What you see in the table are the maximum shift of a host atom, defect formation energy and outward shift of the neighbours of 7 hafnium vacancies, calculated with PET-OMat-S using UPET.

```
crystal,crystal structure,defect,max. shift of a host atom (Å),defect formation energy (eV),mean outward shift of neighbours (Å)
Hf,fcc,"Hf vacancy, cell of 26 atoms",0.1,1.52,0.07
HfCo2Si2,I4/mmm,"Hf vacancy, cell of 24 atoms",0.1,3.82,0.00
ZrHf9,P-6m2,"Hf vacancy (site 5 of 5), cell of 39 atoms",0.1,2.34,-0.02
Hf2GaSb3,P-4m2,"Hf vacancy, cell of 23 atoms",0.5,3.05,-0.10
HfPbO3,Pbam,"Hf vacancy, cell of 39 atoms",0.8,13.80,0.24
HfTiO4,I-4m2,"Hf vacancy, cell of 29 atoms",0.4,16.51,0.16
HfMoC,P3m1,"Hf vacancy, cell of 26 atoms",0.1,4.64,0.10
```

The defect formation energy is highest for the Hf vacancy in HfTiO4 (16.51 eV) and lowest for the Hf vacancy in Hf (1.52 eV). In general, a larger outward shift of the neighbours comes with a higher defect formation energy in this table, with some exceptions. One pair that breaks the pattern is the Hf vacancy in Hf and the Hf vacancy in Hf2GaSb3. The outward shift of the neighbours of the Hf vacancy in Hf is 0.07 Å and that of the Hf vacancy in Hf2GaSb3 is −0.10 Å, yet the defect formation energy of the Hf vacancy in Hf, 1.52 eV, is lower than the 3.05 eV of the Hf vacancy in Hf2GaSb3. The defects are neutral, and their energies are for atoms exchanged with the pure elements.